**Overview of minimum direct gaps in crystals of four elements**

This table lists the minimum direct gaps of 14 crystals of four elements, as calculated with vdW-DF-cx in SIESTA 5.4.2. Structures used here come from an earlier relaxation with r2SCAN+D3(BJ). The column for mean atomic mass is derived from the formula alone.

| crystal | minimum direct gap (eV) | mean atomic mass (u) |
|---|---|---|
| Mo2TeSe2S (P2_1/m) | 1.3 | 84.9 |
| ZrHf2Se2S4 (C2/m) | 0.8 | 81.6 |
| WMoSeS3 (Cm) | 1.5 | 75.8 |
| HfSn2SeS5 (Cm) | 1.0 | 72.8 |
| Ga6In2Se5S3 (P3m1) | 0.8 | 71.2 |
| WMo3Se2S6 (Pm) | 1.5 | 68.5 |
| TiSb2O6F2 (P-3m1) | 1.5 | 38.7 |
| TiAs2O6F2 (P-3m1) | 2.3 | 30.2 |
| TiP2O6F2 (P-3m1) | 2.4 | 22.2 |
| SnH9C3I (P2_1/m) | 3.9 | 20.8 |
| H6C6Br3N (P2_1/m) | 3.5 | 20.7 |
| TiN2O6F2 (P-3m1) | 1.3 | 19.1 |
| SnH9C3Br (P2_1/m) | 4.6 | 17.4 |
| SnH9C3Cl (P2_1/m) | 5.0 | 14.2 |

In most cases, the crystals whose mean atomic mass is higher have a smaller minimum direct gap. One exception is TiAs2O6F2: its mean atomic mass is higher than that of TiN2O6F2 (30.2 u against 19.1 u), yet its minimum direct gap is larger (2.3 eV against 1.3 eV).

A further exception is Mo2TeSe2S: its mean atomic mass of 84.9 u is higher than the 71.2 u of Ga6In2Se5S3, yet its minimum direct gap, 1.3 eV, is larger than that of Ga6In2Se5S3 (0.8 eV). Averaged over the 4 crystals that contain carbon, the minimum direct gap is 4.2 eV. For the rest it is 1.4 eV. Down the group, with all else equal, the minimum direct gap shows no steady trend: TiN2O6F2 1.3 eV, TiP2O6F2 2.4 eV, TiAs2O6F2 2.3 eV, TiSb2O6F2 1.5 eV.